**Films that contain oxygen: band gap and electron affinity**

Collected below are 8 films that contain oxygen and their band gap and electron affinity, each value the result of a PBEsol calculation in CP2K 2026.2. Structural relaxation was done beforehand, with PBE.

| crystal | crystal structure | film | band gap (eV) | electron affinity (eV) |
|---|---|---|---|---|
| Ce2ZrO6(10-10) | P-3m1 | 6.6 Å | 2.023 | 3.762 |
| SiO2(110) | C222_1 | 13.1 Å | 1.488 | 5.040 |
| Mg5ZnO6(100) | C2/m | 6.4 Å | 2.891 | 2.313 |
| HfTiO4(100) | C2/m | 5.1 Å | 2.783 | 3.392 |
| ZrO2(100) | P4_2/nmc | 5.4 Å | 2.709 | 2.265 |
| YNbO4(100) | P2_1 | 15.6 Å | 2.808 | 4.096 |
| ZnSnO3(0001) | R-3 | 9.5 Å | 1.822 | 5.232 |
| KAlMo2O8(10-10) | P-3m1 | 4.9 Å | 0.448 | 5.889 |

Mg5ZnO6(100) tops the list for band gap with 2.891 eV, while KAlMo2O8(10-10) comes last with 0.448 eV. By and large, the larger the electron affinity, the smaller the band gap. Not every pair fits. With an electron affinity of 4.096 eV, YNbO4(100) is ahead of ZrO2(100) at 2.265 eV, but its band gap of 2.808 eV is larger than the 2.709 eV of ZrO2(100).